The following table presents the density of states near the Fermi level and volume per atom of 18 crystals of space group P-3m1, as calculated with r2SCAN using GPAW 26.7.0.

| crystal | DOS within 0.2 eV of the Fermi level (states/eV per atom) | volume per atom (Å³) |
|---|---|---|
| Lu2MgC2 | 0.0 | 15.07 |
| Al2HgC2 | 0.1 | 13.22 |
| Al3CuPt | 0.2 | 15.51 |
| Si2Sn | 0.2 | 24.38 |
| Al3Pd2 | 0.2 | 15.98 |
| TaNbN2 | 0.3 | 10.78 |
| Al2PN | 0.3 | 11.70 |
| Hf2NbCN2 | 0.3 | 11.61 |
| Cu2Pt | 0.3 | 13.12 |
| ZrMoN2 | 0.4 | 11.07 |
| NbMoN2 | 0.4 | 10.36 |
| TaCrAlC | 0.4 | 12.68 |
| TiCrAlC | 0.4 | 12.32 |
| Bi2SbTe2S | 0.6 | 29.54 |
| CoCuSn2 | 0.6 | 17.59 |
| CoAgSn2 | 0.6 | 19.63 |
| Bi2SbTe3 | 0.6 | 32.40 |
| Fe3Co2Ni | 1.1 | 11.52 |

No evident connection between the density of states near the Fermi level and the volume per atom can be discerned in these data.